Results for crystals of space group R3m that contain tin: density of states near the Fermi level and density

The table lists density of states near the Fermi level and density for 6 crystals of space group R3m that contain tin. All values were calculated with r2SCAN+D3(BJ) in VASP.

```
crystal,DOS within 0.2 eV of the Fermi level (states/eV per atom),density (g/cm³)
Ge3Sn,0.032,5.47
SnP,0.039,4.69
SiGeSn2,0.135,5.03
SnSe2,0.256,6.14
SnSb7,0.292,6.67
SnTeS,0.621,5.78
```

Most pairs of crystals follow one pattern. The one with the higher density also has the higher density of states near the Fermi level. Compare Ge3Sn and SnP. The density is higher for Ge3Sn (5.47 g/cm³) than for SnP (4.69 g/cm³). The density of states near the Fermi level is lower for Ge3Sn (0.032 states/eV per atom) than for SnP (0.039 states/eV per atom). At 0.621 states/eV per atom, the density of states near the Fermi level of SnTeS is the highest here. The density of states near the Fermi level of Ge3Sn, 0.032 states/eV per atom, is the lowest.